# Calculated distance to the site's neighbours, change in volume per atom and substitution energy of cadmium-doped crystals

Calculations with PBEsol in VASP give the distance to the site's neighbours, change in volume per atom and substitution energy of the 14 cadmium-doped crystals collected in the table.

| crystal | crystal structure | defect | mean distance to neighbours (Å) | change in volume (%) | substitution energy (eV) |
|---|---|---|---|---|---|
| MgZn2 | P6_3/mmc | Cd-doped, cell of 36 atoms | 3.0483 | 0.042 | 0.47 |
| Nb3In | Pm-3n | Cd-doped, cell of 32 atoms | 2.9378 | −0.167 | 0.74 |
| Ni3Sn | P6_3/mmc | Cd-doped, cell of 24 atoms | 2.6333 | −0.032 | 1.19 |
| ZnIn2Se4 | I-4 | Cd-doped, cell of 35 atoms | 2.6311 | −0.615 | 1.01 |
| GaAlAs2 | R3m | Cd-doped, cell of 28 atoms | 2.5917 | 1.273 | 1.23 |
| In2AsP | P3m1 | Cd-doped, cell of 36 atoms | 2.5718 | −0.271 | 0.75 |
| RuBiO3 | R3c | Cd-doped, cell of 30 atoms | 2.4995 | −0.675 | 0.12 |
| GdBi2IO4 | P4/mmm | Cd-doped, cell of 32 atoms | 2.4258 | −0.006 | 7.89 |
| AlIn3O6 | R3 | Cd-doped, cell of 40 atoms | 2.2919 | 0.406 | 2.95 |
| NaInF4 | R-3m | Cd-doped, cell of 24 atoms | 2.2757 | 0.083 | 3.93 |
| AlGaIn2N4 | P3m1 | Cd-doped, cell of 32 atoms | 2.2198 | 2.403 | 4.67 |
| AlGaInN3 | P3m1 | Cd-doped, cell of 36 atoms | 2.1788 | −0.351 | 1.75 |
| SiC | P6_3mc | Cd-doped, cell of 32 atoms | 2.1591 | 2.893 | 5.70 |
| BN | zinc blende | Cd-doped, cell of 54 atoms | 1.9360 | 5.017 | 12.27 |

As a rule, though not always, the crystals whose substitution energy is higher are those whose distance to the site's neighbours is smaller. An exception is Cd-doped Ni3Sn: its substitution energy is higher than that of Cd-doped RuBiO3 (1.19 eV against 0.12 eV), yet its distance to the site's neighbours is larger (2.6333 Å against 2.4995 Å). The mean distance to the site's neighbours is 2.1115 Å for the 3 crystals that contain nitrogen and 2.5515 Å for the rest of the table. The distance to the site's neighbours ranges from 1.9360 Å for Cd-doped BN to 3.0483 Å for Cd-doped MgZn2.